### Calculated band gap and mean nearest-neighbour distance of films with (100) faces

For 6 films with (100) faces, we calculated band gap and mean nearest-neighbour distance with revPBE in SIESTA. The results are in the table.

```
crystal         crystal structure                     film  band gap (eV)  mean nearest-neighbour distance (Å)
Ba3SrLa(100)                    –  11 Å, La at the surface            0.0                                3.995
InCuAuPt3(100)                  –   9 Å, In at the surface            0.0                                2.704
CdBiS2Br(100)                C2/m                   13.2 Å            0.8                                2.650
TiO2(100)                    C2/m                   11.7 Å            2.8                                1.856
YTaO4(100)                  I-4m2                    8.0 Å            3.5                                1.987
Nb2O5(100)                   C2/m                   19.4 Å            1.3                                1.873
```

The mean nearest-neighbour distance and the band gap mostly run against each other: a larger mean nearest-neighbour distance usually means a smaller band gap. YTaO4(100) is an exception. Its mean nearest-neighbour distance is larger than that of TiO2(100) (1.987 Å against 1.856 Å), but its band gap is larger (3.5 eV against 2.8 eV). With 1.856 Å and 1.873 Å, TiO2(100) and Nb2O5(100) are nearly equal in mean nearest-neighbour distance. Their band gap is not: 2.8 eV versus 1.3 eV.